## Formation energy and density of states near the Fermi level calculated for crystals of space group R-3m

Here the formation energy and density of states near the Fermi level of 16 crystals of space group R-3m are shown. Each value was calculated in Quantum ESPRESSO, with PBE as the method.

| crystal | formation energy (eV/atom) | DOS within 0.2 eV of the Fermi level (states/eV per atom) |
|---|---|---|
| ZnPb | 0.18 | 0.440 |
| InCd3 | 0.02 | 0.378 |
| NiPt | 0.00 | 1.523 |
| Al7Ag | −0.02 | 0.386 |
| ZrAlC2 | −0.08 | 0.586 |
| Al2Cu3Rh3 | −0.27 | 0.743 |
| PtTe | −0.32 | 0.477 |
| In2PCl | −0.33 | 0.376 |
| Li5Sn2 | −0.41 | 0.174 |
| Zr2Rh3Mo | −0.54 | 0.904 |
| Sr2N | −0.56 | 0.329 |
| LaScH4 | −0.57 | 0.322 |
| Ti3NbC4 | −0.85 | 0.256 |
| Hf3NbC4 | −0.91 | 0.249 |
| Zr3Hf2C5 | −0.95 | 0.149 |
| Zr5C2N3 | −1.47 | 0.255 |

The formation energy ranges from −1.47 eV/atom for Zr5C2N3 to 0.18 eV/atom for ZnPb. A higher density of states near the Fermi level mostly goes with a higher formation energy in this table, but not in every case. An exception to this tendency is formed by Zr2Rh3Mo and InCd3. The density of states near the Fermi level of Zr2Rh3Mo is higher (0.904 states/eV per atom against 0.378 states/eV per atom), yet its formation energy (−0.54 eV/atom) is lower than that of InCd3 (0.02 eV/atom). When the mean formation energy is taken separately, −0.85 eV/atom is obtained for the 5 crystals that contain carbon and −0.26 eV/atom for the others.